Computed density and mean nearest-neighbour distance across crystals of two elements

For 19 crystals of two elements, we calculated the density and mean nearest-neighbour distance using PET-OMat-S as implemented in UPET 0.3.1, and the results are collected here. Mean atomic masses are taken from the chemical formulas rather than from the calculations.

<table>
<tr><th>crystal</th><th>structure</th><th>mean atomic mass (u)</th><th>density (g/cm³)</th><th>mean nearest-neighbour distance (Å)</th></tr>
<tr><td>Ru4N</td><td>Pm-3m</td><td>83.66</td><td>10.93</td><td>2.1606</td></tr>
<tr><td>Al7Pt</td><td>I4/mmm</td><td>47.99</td><td>5.06</td><td>2.7705</td></tr>
<tr><td>HoSe</td><td>rock salt</td><td>121.95</td><td>8.61</td><td>2.8646</td></tr>
<tr><td>RhW</td><td>CsCl type</td><td>143.38</td><td>15.49</td><td>2.7127</td></tr>
<tr><td>TaNb2</td><td>Fmmm</td><td>122.25</td><td>11.10</td><td>2.8607</td></tr>
<tr><td>CoCu</td><td>P4/nmm</td><td>61.24</td><td>8.97</td><td>2.4668</td></tr>
<tr><td>Nb4N5</td><td>I4/m</td><td>49.07</td><td>7.06</td><td>2.1359</td></tr>
<tr><td>YSi2</td><td>P6/mmm</td><td>48.36</td><td>4.20</td><td>2.6087</td></tr>
<tr><td>AuBi</td><td>P4/mmm</td><td>202.97</td><td>13.99</td><td>3.1515</td></tr>
<tr><td>Fe2Ni3</td><td>C2/m</td><td>57.55</td><td>8.58</td><td>2.4834</td></tr>
<tr><td>Mn3Al</td><td>Cu3Au type</td><td>47.95</td><td>6.60</td><td>2.5743</td></tr>
<tr><td>ZrNb3</td><td>Cmmm</td><td>92.49</td><td>7.94</td><td>2.8163</td></tr>
<tr><td>CrW</td><td>CsCl type</td><td>117.92</td><td>14.11</td><td>2.6221</td></tr>
<tr><td>VFe</td><td>CsCl type</td><td>53.39</td><td>7.44</td><td>2.4921</td></tr>
<tr><td>Hf3Sn</td><td>Fm-3m</td><td>163.55</td><td>12.56</td><td>3.0400</td></tr>
<tr><td>SnO2</td><td>C222_1</td><td>50.24</td><td>3.58</td><td>1.9531</td></tr>
<tr><td>FePt3</td><td>Cu3Au type</td><td>160.27</td><td>17.85</td><td>2.7624</td></tr>
<tr><td>GeO2</td><td>Fd-3m</td><td>34.88</td><td>2.73</td><td>1.7292</td></tr>
<tr><td>CoRh</td><td>P-3m1</td><td>80.92</td><td>10.59</td><td>2.5135</td></tr>
</table>

- Crystals with a larger mean nearest-neighbour distance tend to have a higher mean atomic mass as well.
- An exception appears for Al7Pt and Ru4N, where Al7Pt has the larger mean nearest-neighbour distance (2.7705 Å against 2.1606 Å) but a lower mean atomic mass (47.99 u against 83.66 u).
- The mean nearest-neighbour distance hardly separates Mn3Al (2.5743 Å) from CrW (2.6221 Å), whereas the mean atomic mass does (47.95 u versus 117.92 u).